### Work function, density of states near the Fermi level and mean nearest-neighbour distance of films with (110) faces that contain silicon

Each row gives one of 10 films with (110) faces that contain silicon, with the work function, density of states near the Fermi level and mean nearest-neighbour distance calculated with PBE in VASP.

```
crystal          crystal structure                     film  work function (eV)  DOS within 0.2 eV of the Fermi level (states/eV per atom)  mean nearest-neighbour distance (Å)
Ni2RuSi6(110)                 Immm                    9.5 Å                5.02                                                      0.365                                 2.35
MnBeNi4Si2(110)                  –   8 Å, Be at the surface                5.01                                                      0.547                                 2.33
Al2Ni3Si(110)                    –  12 Å, Si at the surface                4.91                                                      0.410                                 2.46
NiPdSi(110)           half-Heusler                    9.8 Å                4.85                                                      0.487                                 2.36
CoSi(110)                CsCl type                   11.8 Å                4.83                                                      0.558                                 2.35
FeCo2Si(110)               Heusler                    7.9 Å                4.83                                                      0.585                                 2.38
Ni2SiGe(110)                  Pmm2                    4.6 Å                4.75                                                      0.403                                 2.35
MnNi2Si(110)               Heusler                    6.0 Å                4.62                                                      0.548                                 2.41
NiSi(110)                     Pnma                    8.4 Å                4.59                                                      0.342                                 2.24
WSi2(110)                   I4/mmm                   11.4 Å                4.29                                                      0.510                                 2.55
```

Ni2RuSi6(110) has the largest work function in the table (5.02 eV). The smallest belongs to WSi2(110) (4.29 eV). No clear link between the work function and the mean nearest-neighbour distance appears in these data.